Using VASP at the TPSS level, we calculated the electron affinity, ionisation energy and minimum direct gap of 12 films with (11-20) faces. The results are tabulated below. Before these calculations, all structures had been relaxed with PBE.

| crystal | crystal structure | film | electron affinity (eV) | ionisation energy (eV) | minimum direct gap (eV) |
|---|---|---|---|---|---|
| LiBiO3(11-20) | R-3c | 10.9 Å | 7.2 | 7.38 | 0.17 |
| AlGaIn2N4(11-20) | P3m1 | 8.4 Å | 4.4 | 5.27 | 0.84 |
| GaInSb2(11-20) | P3m1 | 9.1 Å | 3.8 | 4.76 | 1.07 |
| Pb2TeSe(11-20) | R-3m | 9.0 Å | 3.7 | 4.81 | 1.16 |
| SiGe(11-20) | P3m1 | 7.9 Å, H-capped | 3.4 | 4.67 | 1.27 |
| AlInCdO4(11-20) | R3m | 8.4 Å | 4.5 | 5.79 | 1.30 |
| AlSb(11-20) | wurtzite | 8.8 Å | 3.7 | 5.10 | 1.39 |
| Al2AsP(11-20) | R3m | 11.9 Å | 4.4 | 5.55 | 1.58 |
| Mg2PCl(11-20) | P3m1 | 9.9 Å | 3.3 | 5.06 | 1.75 |
| HgGeAsN(11-20) | P3m1 | 3.9 Å | 3.5 | 5.20 | 1.78 |
| ZnTe(11-20) | wurtzite | 8.7 Å | 3.2 | 5.43 | 2.19 |
| SnC(11-20) | wurtzite | 3.6 Å, H-capped | 1.7 | 5.47 | 4.12 |

The minimum direct gap ranges from 0.17 eV for LiBiO3(11-20) to 4.12 eV for SnC(11-20). On the whole, the minimum direct gap tends to fall as the electron affinity rises. The tendency does not hold for AlInCdO4(11-20) and GaInSb2(11-20). The electron affinity is 4.5 eV for AlInCdO4(11-20) and 3.8 eV for GaInSb2(11-20), while the minimum direct gap is 1.30 eV and 1.07 eV respectively, so the minimum direct gap of AlInCdO4(11-20) is larger. The comparison of Al2AsP(11-20) with Pb2TeSe(11-20) also runs counter to the trend. With 4.4 eV, Al2AsP(11-20) has the larger electron affinity (the value for Pb2TeSe(11-20) is 3.7 eV), but its minimum direct gap of 1.58 eV is larger than the 1.16 eV obtained for Pb2TeSe(11-20).